Minimum direct gap and effective hole mass across crystals of four elements

For 11 crystals of four elements, the table gives the minimum direct gap and effective hole mass as calculated with optB88-vdW in SIESTA. The geometries used here were relaxed with PBE beforehand.

| crystal | structure | minimum direct gap (eV) | hole mass (mₑ) |
|---|---|---|---|
| AlGaInP3 | Imm2 | 1.42 | 0.23 |
| Zr2TiSiO8 | Cmmm | 1.57 | 1.97 |
| ScAlGa2N4 | R3m | 1.95 | 0.68 |
| Si2GeSnO8 | Cmmm | 2.02 | 1.46 |
| ScGa2BN4 | Pm | 2.30 | 0.46 |
| Zn2SiSnO6 | R3 | 2.31 | 2.20 |
| Zr2HfSiO8 | Cmmm | 2.41 | 2.21 |
| Rb2ScAgBr6 | Fm-3m | 2.89 | 0.68 |
| WMoPb2O8 | I-4 | 3.02 | 1.56 |
| Ca2WMoO8 | C2 | 3.18 | 3.44 |
| Sc2AsPO8 | I-4m2 | 3.69 | 3.07 |

Of all entries, Sc2AsPO8 has the largest minimum direct gap (3.69 eV) and AlGaInP3 the smallest minimum direct gap (1.42 eV). Where the effective hole mass is larger, the minimum direct gap is usually larger too. Compare Zr2TiSiO8 and Rb2ScAgBr6: the effective hole mass of Zr2TiSiO8 is larger (1.97 mₑ against 0.68 mₑ), but its minimum direct gap is smaller (1.57 eV against 2.89 eV). Mean minimum direct gap: 1.89 eV for the 3 crystals that contain gallium, 2.64 eV for the others.